Point defects in crystals that contain aluminium: calculated maximum atomic spin moment and maximum shift of a host atom

The table lists the maximum atomic spin moment and maximum shift of a host atom of 9 point defects in crystals that contain aluminium, as calculated at the r2SCAN level with the unnamed plane-wave code.

<table>
<tr><th>crystal</th><th>crystal structure</th><th>defect</th><th>max. spin moment of an atom (μB)</th><th>max. shift of a host atom (Å)</th></tr>
<tr><td>Al2GaInN4</td><td>I-4</td><td>Ga vacancy, cell of 39 atoms</td><td>0.475</td><td>0.277</td></tr>
<tr><td>TaNbAl2O8</td><td>Pnc2</td><td>Al-on-Nb antisite, cell of 48 atoms</td><td>0.583</td><td>0.081</td></tr>
<tr><td>NbAlCo2</td><td>Heusler</td><td>Nb vacancy, cell of 31 atoms</td><td>1.055</td><td>0.076</td></tr>
<tr><td>Al2CoO4</td><td>spinel</td><td>O vacancy, cell of 55 atoms</td><td>2.434</td><td>0.340</td></tr>
<tr><td>Al4GaInN6</td><td>Cm</td><td>Ga interstitial, cell of 25 atoms</td><td>0.152</td><td>1.161</td></tr>
<tr><td>Y2ScAlO6</td><td>R3</td><td>Y vacancy (site 2 of 2), cell of 39 atoms</td><td>0.584</td><td>0.346</td></tr>
<tr><td>AlNi7</td><td>Fm-3m</td><td>B interstitial, cell of 33 atoms</td><td>0.856</td><td>0.334</td></tr>
<tr><td>MgAl2O4</td><td>spinel</td><td>Mg vacancy, cell of 27 atoms</td><td>0.423</td><td>0.123</td></tr>
<tr><td>ZnAl6SiN8</td><td>Pm</td><td>N vacancy (site 5 of 6), cell of 31 atoms</td><td>0.079</td><td>0.105</td></tr>
</table>

- No systematic dependence of the maximum atomic spin moment on the maximum shift of a host atom can be discerned from these data.
- The 3 crystals that contain nitrogen have a mean maximum atomic spin moment of 0.235 μB, while the mean for the others is 0.989 μB.
- Although the O vacancy in Al2CoO4 and the B interstitial in AlNi7 have almost equal maximum shifts of a host atom (0.340 Å and 0.334 Å), a clear difference in the maximum atomic spin moment is found, with 2.434 μB against 0.856 μB.